# Results for point defects in crystals that contain tantalum: outward shift of the neighbours and maximum shift of a host atom

The outward shift of the neighbours and maximum shift of a host atom of 9 point defects in crystals that contain tantalum were computed in VASP at the r2SCAN+D3(BJ) level and are listed here.

\begin{tabular}{lrrrr}
\hline
crystal & crystal structure & defect & mean outward shift of neighbours (Å) & max. shift of a host atom (Å) \\
\hline
TaWS4 & P-6m2 & S vacancy (next to 3 Ta), cell of 23 atoms & 0.161 & 0.357 \\
HfTaTe2S2 & P3m1 & Ta-on-Te antisite (next to 3 Ta), cell of 24 atoms & -0.251 & 0.287 \\
TaI2Cl2 & Immm & I vacancy (site 2 of 2), cell of 29 atoms & 0.095 & 0.168 \\
TaMoSe4 & P-6m2 & Se vacancy (next to 3 Ta), cell of 23 atoms & -0.121 & 0.155 \\
TaW3S8 & Pmm2 & S vacancy (site 4 of 4), cell of 23 atoms & -0.097 & 0.117 \\
TaSe2 & P6\_3/mmc & Ta vacancy (site 2 of 2), cell of 35 atoms & -0.007 & 0.086 \\
Ta2Se & P4/nmm & Se vacancy, cell of 23 atoms & -0.036 & 0.078 \\
TaMoS4 & P-6m2 & Ta-on-Mo antisite, cell of 24 atoms & 0.023 & 0.025 \\
TaSnS4 & P-3m1 & Sn vacancy, cell of 23 atoms & 0.020 & 0.021 \\
\hline
\end{tabular}

Of all entries, the S vacancy in TaWS4 reaches the largest outward shift of the neighbours (0.161 Å) and the Ta-on-Te antisite in HfTaTe2S2 the smallest (-0.251 Å). No clear link between the outward shift of the neighbours and the maximum shift of a host atom appears in these data.